Below are the formation energy, density, Drude plasma energy and product of resistivity and mean free path of 9 crystals of two elements. They come from PBEsol calculations in GPAW 26.7.0.

\begin{tabular}{lrrrrr}
\hline
crystal & structure & formation energy (eV/atom) & density (g/cm³) & Drude plasma energy (eV) & resistivity × mean free path (×10⁻¹⁶ Ω m²) \\
\hline
MoP & WC type & -0.76 & 7.4 & 5.5 & 10.892 \\
Ga2Au & antifluorite & -0.28 & 9.8 & 7.6 & 10.311 \\
IrW & Pmma & -0.31 & 21.2 & 6.7 & 7.340 \\
ZrC & rock salt & -0.95 & 6.8 & 3.2 & 31.346 \\
ScGe & Cmcm & -0.91 & 5.3 & 3.9 & 15.448 \\
WP2 & C2/m & -0.48 & 9.4 & 2.8 & 27.462 \\
NbIr & P4/mmm & -0.53 & 15.3 & 7.9 & 5.703 \\
Ta3W & Fm-3m & -0.04 & 17.7 & 8.5 & 4.905 \\
NbRu & Cmmm & -0.06 & 10.5 & 6.2 & 6.373 \\
\hline
\end{tabular}

- IrW has the highest density, 21.2 g/cm³. ScGe has the lowest density, 5.3 g/cm³.
- Product of resistivity and mean free path and density mostly run in opposite directions. A larger product of resistivity and mean free path usually comes with a lower density.
- IrW and NbIr go against this trend. The product of resistivity and mean free path of IrW is larger (7.340 ×10⁻¹⁶ Ω m² against 5.703 ×10⁻¹⁶ Ω m²). Yet its density is higher: 21.2 g/cm³ against 15.3 g/cm³.
- The mean density is 16.1 g/cm³ among the 3 crystals that contain tungsten and 9.2 g/cm³ among the remaining ones.